Below are 20 films with (0001) faces. For each, surface energy and mean nearest-neighbour distance were computed with SevenNet-0 in SevenNet 0.13.0.

```
crystal,crystal structure,film,surface energy (J/m²),mean nearest-neighbour distance (Å)
Sr3CrN3(0001),P6_3/m,5.3 Å,0.317,2.0578
Ti2O3(0001),R-3c,6.9 Å,1.151,1.9393
Y(0001),hcp,16.7 Å,0.547,3.5643
Fe2S3(0001),R-3c,4.7 Å,0.703,2.1758
CoNi2(0001),CdI2 type,18.0 Å,1.603,2.4668
HfCu2P2(0001),P-3m1,12.2 Å,0.523,2.3441
Ga3Ni2(0001),P-3m1,4.9 Å,1.099,2.4977
Fe3Co2(0001),R-3m,8.2 Å,2.242,2.3394
Ru3Re(0001),P6_3/mmc,8.6 Å,2.561,2.5761
Ni(0001),hcp,16.3 Å,1.668,2.4766
Sc2O3(0001),P-3m1,16.7 Å,0.394,2.1188
HfNi3(0001),P6_3/mmc,10.7 Å,1.721,2.5159
Ga3NO3(0001),P6_3/m,7.8 Å,1.002,1.8280
LaOF(0001),R-3m,20.1 Å,0.811,2.4658
La2O3(0001),P-3m1,6.2 Å,0.667,2.4236
MnFe2Ni9(0001),P-3m1,18.2 Å,1.696,2.4827
Ge3N4(0001),P6_3/m,7.8 Å,1.824,1.8113
Cu(0001),hcp,4.1 Å,1.296,2.5532
GeO2(0001),P3_221,5.8 Å,1.550,1.7116
Si3N4(0001),P6_3/m,5.9 Å,2.637,1.6628
```

The surface energy of Si3N4(0001) is the highest here, at 2.637 J/m². That of Sr3CrN3(0001) is the lowest, at 0.317 J/m². The surface energy does not follow the mean nearest-neighbour distance in any clear way. CoNi2(0001) and La2O3(0001) have nearly the same mean nearest-neighbour distance, 2.4668 Å and 2.4236 Å. Their surface energy differs clearly, 1.603 J/m² against 0.667 J/m².